Calculations with PET-OMat-S, run in UPET, supply the maximum shift of a host atom, defect formation energy and outward shift of the neighbours of the 10 titanium vacancies in the table.

```
crystal,crystal structure,defect,max. shift of a host atom (Å),defect formation energy (eV),mean outward shift of neighbours (Å)
Ti3MoSi8,Imm2,"Ti vacancy (site 2 of 2), cell of 35 atoms",0.209,2.628,-0.11
BaSrTi2O6,R3m,"Ti vacancy (site 1 of 2), cell of 29 atoms",0.341,13.836,0.21
HfTiN2,Pmmn,"Ti vacancy, cell of 31 atoms",0.110,2.674,0.06
TiWC2,P-6m2,"Ti vacancy, cell of 31 atoms",0.060,5.078,-0.02
ZrTiSi2,Pmn2_1,"Ti vacancy, cell of 31 atoms",0.112,3.020,-0.07
Ti4Pt4SiGe3,Amm2,"Ti vacancy (site 1 of 3), cell of 23 atoms",0.047,3.800,0.01
LiTi2InO6,R3,"Ti vacancy (site 1 of 2), cell of 39 atoms",0.565,13.958,0.36
TiTaAl2,Pmmm,"Ti vacancy, cell of 31 atoms",0.062,1.908,-0.03
HfTi7Si8,Pm,"Ti vacancy (site 1 of 7), cell of 31 atoms",0.117,3.120,-0.07
Ti3CN2,C2/m,"Ti vacancy (site 1 of 4), cell of 35 atoms",0.086,3.991,0.07
```

Of all entries, the Ti vacancy in LiTi2InO6 shows the highest defect formation energy (13.958 eV), while the Ti vacancy in TiTaAl2 shows the lowest (1.908 eV). A larger outward shift of the neighbours usually goes with a higher defect formation energy, although the trend is not strict. The Ti vacancy in HfTiN2 and the Ti vacancy in TiWC2 run against this trend: the Ti vacancy in HfTiN2 has the larger outward shift of the neighbours (0.06 Å against −0.02 Å), yet its defect formation energy is lower, 2.674 eV against 5.078 eV. These energies describe neutral defects, for atoms exchanged with the pure elements.